The table lists 12 crystals of space group R3m with their band gap, effective electron mass and formation energy, all calculated with r2SCAN in VASP.

| crystal | band gap (eV) | electron mass (mₑ) | formation energy (eV/atom) |
|---|---|---|---|
| MgSc2O4 | 3.34 | 0.811 | -3.52 |
| Sc2ZnO4 | 3.19 | 0.798 | -3.14 |
| NaAsBrN | 1.25 | 0.523 | -0.24 |
| Sc2AlGa2N5 | 1.78 | 0.522 | -1.21 |
| ScAlIn2N4 | 2.05 | 0.431 | -0.80 |
| HfSn3Se4S4 | 0.54 | 0.388 | -0.71 |
| Al4As3P | 1.73 | 0.319 | -0.66 |
| Y2CdP2Br2 | 0.76 | 0.257 | -1.38 |
| Al5As2P2N | 0.41 | 0.199 | -0.63 |
| Mg2AsI | 1.23 | 0.199 | -0.80 |
| Zn5Se2S3 | 2.04 | 0.168 | -0.92 |
| In5As2P3 | 0.50 | 0.043 | -0.37 |

On the whole, the formation energy falls as the band gap rises: where the band gap is larger, the formation energy tends to be lower. ScAlIn2N4 and Y2CdP2Br2 go the other way. Although the band gap of ScAlIn2N4 is larger (2.05 eV versus 0.76 eV), its formation energy of -0.80 eV/atom is higher than the -1.38 eV/atom found for Y2CdP2Br2. The band gap is largest for MgSc2O4 (3.34 eV) and smallest for Al5As2P2N (0.41 eV).